For 6 films that contain nitrogen we calculated the ionisation energy, band gap and electron affinity with r2SCAN+D3(BJ), using VASP. The results are collected in the table below. The structures used here were first relaxed with PBEsol. The tabulated values were then calculated on those fixed structures.

```
crystal	crystal structure	film	ionisation energy (eV)	band gap (eV)	electron affinity (eV)
Ca2HN(10-10)	P-3m1	15.0 Å	1.98	0.7	1.3
NaSnN(11-20)	P6_3mc	6.6 Å	3.51	0.9	2.6
AlN(10-10)	wurtzite	8.1 Å	5.87	3.0	2.8
CdCN2(110)	I-42d	10.3 Å	6.14	2.5	3.6
InN(110)	zinc blende	7.1 Å	5.44	0.8	4.6
Si2GeN4(010)	P2_1/m	7.4 Å	6.08	1.3	4.8
```

The table shows a positive tendency between ionisation energy and band gap. A higher ionisation energy mostly comes with a larger band gap. When CdCN2(110) and AlN(10-10) are compared, the tendency is reversed: CdCN2(110) has the higher ionisation energy, 6.14 eV against 5.87 eV, yet its band gap is smaller, 2.5 eV against 3.0 eV. Of the crystals listed, CdCN2(110) has the highest ionisation energy (6.14 eV) and Ca2HN(10-10) has the lowest ionisation energy (1.98 eV).